# Table of lattice parameter a and elastic constant C44 for crystals of space group I-4m2 that contain ruthenium

Below are 8 crystals of space group I-4m2 that contain ruthenium. For each, the lattice parameter a and elastic constant C44 were calculated with SevenNet-0, using SevenNet 0.13.0.

```
crystal     a (Å)  C44 (GPa)
NbAl2Ru    3.8984       28.9
TaAl2Ru    3.9342       30.6
ZrPtRuSi2  4.0670        4.8
ZrNiRuSi2  3.9121       42.5
HfNiRuSi2  3.9009       42.6
CoNiCuRu   3.6187       57.3
ZrVRuSi2   3.7927       52.4
ZrCoRuSi2  3.9164       46.4
```

At the top of the range lies ZrPtRuSi2, with a lattice parameter a of 4.0670 Å. At the bottom lies CoNiCuRu, with 3.6187 Å. Crystals with a higher elastic constant C44 tend to have a smaller lattice parameter a. The rule is not strict. Compare ZrCoRuSi2 and NbAl2Ru. The elastic constant C44 of ZrCoRuSi2 is higher, at 46.4 GPa against 28.9 GPa. Yet its lattice parameter a is larger: 3.9164 Å against 3.8984 Å.